For 13 crystals of four elements, we calculated the maximum atomic spin moment and density with PBEsol as implemented in VASP.

| crystal | max. spin moment of an atom (μB) | density (g/cm³) |
|---|---|---|
| HfRuSn2O6 (C2/m) | 1.24 | 8.05 |
| Li2NiCuO4 (Imma) | 0.38 | 4.81 |
| La2MnFeO6 (R-3) | 3.58 | 6.92 |
| Na2Mn2CS (P4mm) | 1.07 | 3.11 |
| AlFeCu3Pd3 (P-4m2) | 3.08 | 9.49 |
| CaTi4Cu3O12 (Im-3) | 0.54 | 5.09 |
| MnCoCuPt (Pmmm) | 3.21 | 12.54 |
| K4VBiCl12 (R-3m) | 0.63 | 2.85 |
| MnAl2Pt4Ir (R-3m) | 3.57 | 15.46 |
| BaTi2Sb2S (P4/mmm) | 0.61 | 5.92 |
| Sr2ZrRuO6 (Amm2) | 0.51 | 5.89 |
| Mn2CoNiSi2 (P-6m2) | 2.06 | 7.17 |
| FeCoPb2O6 (Fm-3m) | 2.66 | 9.44 |

In most cases, the crystals with the higher density also have the larger maximum atomic spin moment. A departure from this pattern appears for AlFeCu3Pd3 and La2MnFeO6. The density is higher for AlFeCu3Pd3 (9.49 g/cm³) than for La2MnFeO6 (6.92 g/cm³), yet the maximum atomic spin moment is smaller for AlFeCu3Pd3 (3.08 μB) than for La2MnFeO6 (3.58 μB).